## Crystals that contain zirconium: calculated densities of states near the Fermi level

For 17 crystals that contain zirconium we collect here the densities of states near the Fermi level, obtained from calculations with AM05 in Elk 10.4.9. These calculations start from structures previously relaxed with PBEsol. The mean atomic mass is included for reference. It comes from the formula, not from the calculations.

| crystal | DOS within 0.2 eV of the Fermi level (states/eV per atom) | mean atomic mass (u) |
|---|---|---|
| ZrIn (CsCl type) | 1.29 | 103.0 |
| Zr3Al (Pm-3n) | 1.14 | 75.2 |
| LiZr (CsCl type) | 1.02 | 49.1 |
| Zr6FeTe2 (P-62m) | 0.82 | 95.4 |
| Zr6TiTe2 (P-62m) | 0.81 | 94.5 |
| ZrS (rock salt) | 0.62 | 61.6 |
| ZrCo3B2 (P6/mmm) | 0.50 | 48.3 |
| Ca3Zr3Sn2C2 (P-4m2) | 0.50 | 65.5 |
| ZrO (rock salt) | 0.49 | 53.6 |
| ZrW2 (cubic Laves) | 0.46 | 153.0 |
| ZrN (rock salt) | 0.32 | 52.6 |
| ZrHfN2 (P4/mmm) | 0.31 | 74.4 |
| ZrRu (CsCl type) | 0.30 | 96.1 |
| ZrTaC2 (R-3m) | 0.28 | 74.0 |
| ZrTaCN (P3m1) | 0.21 | 74.5 |
| ZrOs (CsCl type) | 0.20 | 140.7 |
| ZrC (rock salt) | 0.15 | 51.6 |

- No clear connection between the mean atomic mass and the density of states near the Fermi level emerges from these data.
- Compare LiZr and ZrCo3B2: the mean atomic mass is 49.1 u and 48.3 u, nearly identical, whereas the density of states near the Fermi level is 1.02 states/eV per atom and 0.50 states/eV per atom.
- Averaged over the 4 crystals that contain carbon, the density of states near the Fermi level is 0.29 states/eV per atom, compared with 0.64 states/eV per atom for the remaining ones.